The table below lists the calculated density, band gap and Fermi velocity of 7 crystals that contain indium. All values were obtained with RPBE in GPAW.

| crystal | structure | density (g/cm³) | band gap (eV) | mean Fermi velocity (×10⁵ m/s) |
|---|---|---|---|---|
| InAg2Au | P3m1 | 10.85 | 0.000 | 10.8 |
| InSb | P4/mmm | 6.80 | 0.000 | 9.2 |
| InAs | rock salt | 6.48 | 0.000 | 7.8 |
| InP | rock salt | 5.58 | 0.000 | 6.9 |
| InP | NiAs type | 5.48 | 0.000 | 6.2 |
| InP | WC type | 5.34 | 0.000 | 8.2 |
| TiInAs2 | P3m1 | 4.64 | 0.000 | 1.5 |

The highest density in the table belongs to InAg2Au (10.85 g/cm³), the lowest to TiInAs2 (4.64 g/cm³). Broadly speaking, density and Fermi velocity increase together in this table. The tendency does not hold everywhere. For InP (rock salt), the density is 5.58 g/cm³, above the 5.34 g/cm³ of InP (WC type), but the Fermi velocity of InP (rock salt), 6.9 ×10⁵ m/s, is lower than that of InP (WC type), 8.2 ×10⁵ m/s. Separating out the 3 crystals that contain phosphorus gives an average density of 5.47 g/cm³ for this group and 7.19 g/cm³ for all others. The calculations with RPBE generally produce slightly too large a volume, and the densities come out correspondingly low.